The table lists the mean nearest-neighbour distance, minimum optical phonon frequency and formation energy of 8 crystals of space group Pm, as calculated with SevenNet-0 in SevenNet. The values of mean atomic mass were obtained from the formula, not from the calculations.

```
crystal       mean nearest-neighbour distance (Å)  min. optical phonon at Γ (cm⁻¹)  mean atomic mass (u)  formation energy (eV/atom)
Fe3NiB4                                     1.945                           136.19                    34                       -0.39
Al5CoCuIrRu2                                2.528                            83.71                    65                       -0.71
Co3Ni4PtSi4                                 2.324                            73.57                    60                       -0.54
GdY3Ti4O12                                  2.090                            71.53                    40                       -3.25
Zr4Pt3RuSi4                                 2.577                            69.43                    97                       -1.10
CuAgPdSn                                    2.757                            46.87                    99                       -0.19
NiPt3Si4                                    2.400                            35.26                    95                       -0.64
GdLu4Y3O12                                  2.205                           -76.29                    66                       -3.58
```

The lowest minimum optical phonon frequency was calculated for GdLu4Y3O12 and the highest for Fe3NiB4, with values of -76.29 cm⁻¹ and 136.19 cm⁻¹ respectively. Crystals with a higher mean atomic mass tend to have a lower minimum optical phonon frequency.

Against the trend, a higher mean atomic mass is found for Al5CoCuIrRu2 than for GdY3Ti4O12 (65 u and 40 u), whereas the minimum optical phonon frequency of Al5CoCuIrRu2 is higher: 83.71 cm⁻¹, compared with 71.53 cm⁻¹. The mean atomic mass is nearly the same for Al5CoCuIrRu2 (65 u) and GdLu4Y3O12 (66 u), but the minimum optical phonon frequency differs clearly: 83.71 cm⁻¹ against -76.29 cm⁻¹.

Negative values in the phonon table denote imaginary frequencies, which indicate that the structure is not stable in this form.